Mean nearest-neighbour distance and Young's modulus for a set of crystals of space group P-6m2

We report here the mean nearest-neighbour distance and Young's modulus of 10 crystals of space group P-6m2. Each value comes from a MACE-MPA-0+D3(BJ) calculation run in MACE.

```
crystal,mean nearest-neighbour distance (Å),Young's modulus (GPa)
B2PN,1.6542,132.9
Lu2ScGaO6,2.0348,195.4
Sc2GaInO6,2.0438,167.5
Y2GaInO6,2.0708,167.6
AlInAg2O4,2.0712,127.5
Y5GaN6,2.2504,130.3
Ga2SeS,2.4039,54.3
Ga2TeSe,2.4996,48.1
GaInSe2,2.5552,44.7
WMoTe2S2,2.5690,74.6
```

The Young's modulus ranges from 44.7 GPa for GaInSe2 to 195.4 GPa for Lu2ScGaO6. When the crystals are compared pairwise, the one with the higher Young's modulus mostly has the smaller mean nearest-neighbour distance. Not every pair follows the rule. For Y2GaInO6 the Young's modulus is 167.6 GPa and for B2PN it is 132.9 GPa, yet the mean nearest-neighbour distance of Y2GaInO6 (2.0708 Å) is larger than that of B2PN (1.6542 Å). The comparison of WMoTe2S2 with Ga2TeSe also runs against the tendency. Although the Young's modulus of WMoTe2S2 is higher (74.6 GPa against 48.1 GPa), its mean nearest-neighbour distance of 2.5690 Å is larger than the 2.4996 Å found for Ga2TeSe. A similar Young's modulus does not imply a similar mean nearest-neighbour distance here. For B2PN the Young's modulus is 132.9 GPa and the mean nearest-neighbour distance 1.6542 Å, for Y5GaN6 the Young's modulus is 130.3 GPa and the mean nearest-neighbour distance 2.2504 Å.